This report covers 12 crystals of space group P4/mmm. Their shear modulus, elastic constant C13 and elastic constant C11 were obtained from PBE calculations carried out in VASP and are given in the following table.

| crystal | shear modulus (GPa) | C13 (GPa) | C11 (GPa) |
|---|---|---|---|
| K2IBr | 5.1 | 3.4 | 35.3 |
| NiAu2Pd | 26.4 | 155.0 | 165.4 |
| LiHgO | 26.7 | 22.1 | 126.8 |
| Ni2HgSi | 41.6 | 94.4 | 209.5 |
| Ge2SeS | 46.1 | 9.2 | 119.4 |
| TaNbGe2 | 57.8 | 45.8 | 224.9 |
| HfAl | 62.2 | 81.3 | 184.0 |
| Al2NiRh | 78.0 | 149.0 | 242.9 |
| SrHf2SnO6 | 89.6 | 82.2 | 329.5 |
| SrCaGe2O6 | 114.8 | 99.5 | 283.2 |
| LaYAl2O6 | 131.2 | 120.9 | 343.0 |
| RhW | 156.5 | 192.2 | 601.4 |

The shear modulus ranges from 5.1 GPa for K2IBr to 156.5 GPa for RhW. On the whole, shear modulus and elastic constant C11 move in the same direction across the table, although individual crystals depart from this. One departure from the trend concerns Ge2SeS and NiAu2Pd. With a shear modulus of 46.1 GPa, Ge2SeS lies above NiAu2Pd at 26.4 GPa, but its elastic constant C11, 119.4 GPa, is lower than that of NiAu2Pd, 165.4 GPa.